# Crystals with the bcc structure: density, lattice parameter a and Debye temperature

Here are 9 crystals with the bcc structure with their density, lattice parameter a and Debye temperature. These values come from PET-OMat-S calculations run in UPET.

| crystal | density (g/cm³) | a (Å) | elastic Debye temperature (K) |
|---|---|---|---|
| Cr | 7.460 | 2.850 | 581.46 |
| Fe | 8.145 | 2.834 | 463.32 |
| Sb | 7.414 | 3.792 | 170.22 |
| K | 0.891 | 5.263 | 109.39 |
| Tl | 10.810 | 3.975 | 61.82 |
| V | 6.296 | 2.995 | 195.97 |
| W | 18.881 | 3.186 | 360.32 |
| Mo | 10.091 | 3.161 | 438.37 |
| Ta | 16.465 | 3.317 | 185.39 |

- The highest Debye temperature in the table belongs to Cr (581.46 K). The lowest belongs to Tl (61.82 K).
- Looking down the columns, crystals with a larger lattice parameter a usually show a lower Debye temperature.
- Compare Cr with Fe. Although Cr has the larger lattice parameter a, 2.850 Å against 2.834 Å, its Debye temperature of 581.46 K is higher than that of Fe, 463.32 K.